Data set on crystals that contain selenium, with elastic constant C33 and shear modulus

Listed are 7 crystals that contain selenium with their elastic constant C33 and shear modulus, as calculated in UPET with PET-OMat-S.

```
crystal,structure,C33 (GPa),shear modulus (GPa)
CdPb2Te2Se,P-3m1,60.29,13.76
InAgSe2,P3m1,64.36,11.73
MgZn2Se2S,I-4m2,77.88,23.51
Pb4Te3Se,P4/mmm,89.22,18.25
Zn3Cd5Se7S,R3m,89.32,18.79
Be4CdSe5,I-4m2,112.30,38.79
TiMoSe2,P-3m1,220.69,68.18
```

- The shear modulus ranged from 11.73 GPa for InAgSe2 to 68.18 GPa for TiMoSe2.
- Where the elastic constant C33 was higher, the shear modulus was mostly higher too.
- Against this tendency, InAgSe2 had a higher elastic constant C33 than CdPb2Te2Se (64.36 GPa and 60.29 GPa) but a lower shear modulus (11.73 GPa and 13.76 GPa).

It remains open from these calculations whether all the crystals can be made. Several are only hypothetical.